I calculated the band gaps of 13 crystals of space group P6_3mc with LDA in Quantum ESPRESSO, and the table below lists the results. I used structures relaxed beforehand with PBE. I took the mean atomic mass from the formula, not from the calculations.

```
crystal	band gap (eV)	mean atomic mass (u)
TiC	0.000	29.94
MgCd2S3	1.298	57.55
NaFeN	0.274	30.95
SnC	0.782	65.36
TaC	0.000	96.48
AgSnN	0.000	80.20
ZrC	0.000	51.62
AgPbN	0.000	109.69
MoN	0.000	54.98
SiGe	0.170	50.36
Be2HgS3	0.872	52.47
Mg2HgS3	0.876	57.56
CdHClO	2.153	41.22
```

For ZrC and Be2HgS3 the mean atomic mass is almost the same (51.62 u, 52.47 u). The band gap is not: 0.000 eV for ZrC, 0.872 eV for Be2HgS3. I find no clear relation between the mean atomic mass and the band gap in this table. The 3 crystals that contain sulfur have a mean band gap of 1.015 eV, the others one of 0.338 eV.